Listed here are 6 sheets that contain sulfur together with their mean nearest-neighbour distance, layer spacing and interlayer binding energy. The values were computed with LDA in VASP 6.6.1.

| crystal | form | mean nearest-neighbour distance (Å) | layer spacing (Å) | binding energy of the two layers (J/m²) |
|---|---|---|---|---|
| NbSeS | parallel, Se over a hollow | 2.497 | 6.03 | 0.3052 |
| ZrSeS | parallel, Se over Se | 2.575 | 5.82 | 0.2203 |
| MoTeS | parallel, S over a hollow | 2.497 | 6.53 | 0.2128 |
| SnS2 | turned 180°, S over a deeper S | 2.561 | 5.72 | 0.1728 |
| ZrS2 | parallel, S over S | 2.535 | 6.20 | 0.1100 |
| WS2 | parallel, S over S | 2.390 | 6.81 | 0.0766 |

The data indicate that a smaller layer spacing is usually found alongside a larger mean nearest-neighbour distance. ZrSeS and SnS2 do not follow the tendency. The mean nearest-neighbour distance is 2.575 Å for ZrSeS and 2.561 Å for SnS2, so larger for ZrSeS, while the layer spacing of ZrSeS (5.82 Å) is larger than that of SnS2 (5.72 Å). The largest layer spacing in the table is that of WS2, at 6.81 Å, and the smallest is that of SnS2, at 5.72 Å.